Worked example: mean nearest-neighbour distance, work function and surface energy of films that contain lanthanum

The values in the table are not measured but calculated: mean nearest-neighbour distance, work function and surface energy for 14 films that contain lanthanum, obtained with PBEsol in the unnamed code.

```
crystal,crystal structure,film,mean nearest-neighbour distance (Å),work function (eV),surface energy (J/m²)
LaNiBN(001),P4/nmm,7.4 Å,1.91,2.129,0.988
LaSe(110),rock salt,17.0 Å,2.97,2.510,1.029
La2InNi2(100),P4/mbm,15.0 Å,2.70,2.701,1.212
LaFeSi(100),P4/nmm,6.1 Å,2.45,2.705,1.467
LaIrP(110),I4_1md,4.4 Å,2.44,2.946,1.215
La2BiTe(101),I4_1/amd,11.6 Å,3.14,3.354,0.791
LaMg2Zn2(100),I4/mmm,6.5 Å,2.72,3.356,1.005
LaNiBP(100),P4/nmm,10.1 Å,2.15,3.506,1.257
LaSi2(100),I4_1/amd,6.4 Å,2.58,3.574,1.168
LaRu2As2(100),I4/mmm,4.2 Å,2.51,3.809,1.393
LaAlSi2(11-20),P-3m1,4.2 Å,2.59,3.890,1.127
LaSb(001),rock salt,16.4 Å,3.19,3.898,0.576
La2SbTe3(100),P4/nmm,6.6 Å,3.11,4.077,0.896
LaPt2SiGe(010),Pmm2,15.1 Å,2.58,4.088,1.228
```

On the whole, the mean nearest-neighbour distance decreases as the surface energy increases. A case that runs against it is LaPt2SiGe(010), whose surface energy of 1.228 J/m² exceeds the 0.988 J/m² of LaNiBN(001), while its mean nearest-neighbour distance of 2.58 Å is larger than the value for LaNiBN(001), 1.91 Å.